### Mean nearest-neighbour distance and surface energy across films that contain hafnium

The table lists mean nearest-neighbour distance and surface energy for 13 films that contain hafnium. All values were calculated with SevenNet-l3i5 in SevenNet.

| crystal | crystal structure | film | mean nearest-neighbour distance (Å) | surface energy (J/m²) |
|---|---|---|---|---|
| Hf2NbN3(001) | Immm | 9.5 Å | 2.21 | 2.190 |
| HfC(001) | rock salt | 4.6 Å | 2.22 | 1.737 |
| Hf2CN(100) | C2/m | 14.6 Å | 2.22 | 2.728 |
| HfPtSi(010) | Pnma | 7.7 Å | 2.53 | 1.749 |
| HfO2(001) | P2_1/c | 10.5 Å | 2.00 | 1.324 |
| HfCdO3(001) | C2/m | 14.1 Å | 2.07 | 0.854 |
| HfTaO4(11-20) | R-3m | 3.5 Å | 1.97 | 0.743 |
| HfSe(11-20) | WC type | 7.0 Å | 2.71 | 1.075 |
| HfPbS3(010) | Pnma | 5.7 Å | 2.47 | 0.460 |
| Sr2HfRuO6(100) | I4/m | 5.7 Å | 2.05 | 1.000 |
| HfN(001) | rock salt | 11.2 Å | 2.21 | 1.458 |
| Hf2TaC3(10-10) | P-3m1 | 8.3 Å | 2.17 | 3.416 |
| ScHf5(10-10) | P-62m | 19.1 Å | 3.13 | 1.456 |

In this set, the mean nearest-neighbour distance does not follow the surface energy in any clear way.